Each row holds one of 8 tin-doped crystals that contain antimony, with its distance to the site's neighbours and substitution energy as calculated by PET-OMat-S in UPET.

```
crystal      crystal structure                             defect  mean distance to neighbours (Å)  substitution energy (eV)
B5Sb2AsP2                  R3m         Sn-doped, cell of 30 atoms                            2.225                     0.537
Al5BiSb4                 I-4m2         Sn-doped, cell of 50 atoms                            2.650                     0.256
Ga3Sb2As                 I-4m2         Sn-doped, cell of 30 atoms                            2.655                     0.705
In3SbAs2                  P3m1         Sn-doped, cell of 24 atoms                            2.817                     0.646
InAuSb2                    R3m         Sn-doped, cell of 28 atoms                            2.863                    -0.211
BiSb3Te4Se2                  –  Sn-doped, sheet, cell of 20 atoms                            3.057                    -0.191
Ti4AlSbC2                P-6m2         Sn-doped, cell of 32 atoms                            3.057                    -0.458
GeSb2Te4                  R-3m         Sn-doped, cell of 28 atoms                            3.129                    -0.290
```

The table's highest substitution energy belongs to Sn-doped Ga3Sb2As (0.705 eV), its lowest to Sn-doped Ti4AlSbC2 (-0.458 eV). As a rule, though not without exceptions, the distance to the site's neighbours is smaller where the substitution energy is higher. Compare Sn-doped Ga3Sb2As with Sn-doped B5Sb2AsP2: Sn-doped Ga3Sb2As has a higher substitution energy (0.705 eV against 0.537 eV), and still its distance to the site's neighbours is larger (2.655 Å against 2.225 Å).